For 12 crystals of two elements, PET-OMAD-S calculations in UPET 0.3.1 yield the maximum zone-centre phonon frequency without LO shift, volume per atom and minimum optical phonon frequency shown in the table.

```
crystal   structure  max. phonon at Γ, no LO shift (cm⁻¹)  volume per atom (Å³)  min. optical phonon at Γ (cm⁻¹)
GaSb         P4/mmm                                   112                  22.9                             46.2
CuBr           Pa-3                                   193                  19.4                             44.3
ZnHg        WC type                                   165                  18.8                             77.1
TaAs2          C2/m                                   265                  17.7                            121.5
ZnPt      NiAs type                                   197                  16.3                            111.9
MoP2       P6_3/mmc                                   538                  15.9                             90.6
Ti2W5          Fmmm                                   243                  15.7                             36.9
RuP4         P2_1/c                                   498                  15.2                            178.3
GaPt          P2_13                                   223                  14.7                             68.2
TiPd3    Cu3Au type                                   210                  14.5                            139.4
LiZn2        P6/mmm                                   288                  14.3                            -37.6
MgN2         I4/mmm                                  1488                   9.6                            233.3
```

At 22.9 Å³, the volume per atom of GaSb is the largest in the set. MgN2 has the smallest, 9.6 Å³. In general, where the volume per atom is larger, the maximum zone-centre phonon frequency without LO shift is lower. One exception is MoP2 compared with TiPd3. Its volume per atom is larger (15.9 Å³ against 14.5 Å³), while its maximum zone-centre phonon frequency without LO shift is higher (538 cm⁻¹ against 210 cm⁻¹). The table lists imaginary phonon frequencies as negative values. Any such value shows that the structure is unstable in the form given here.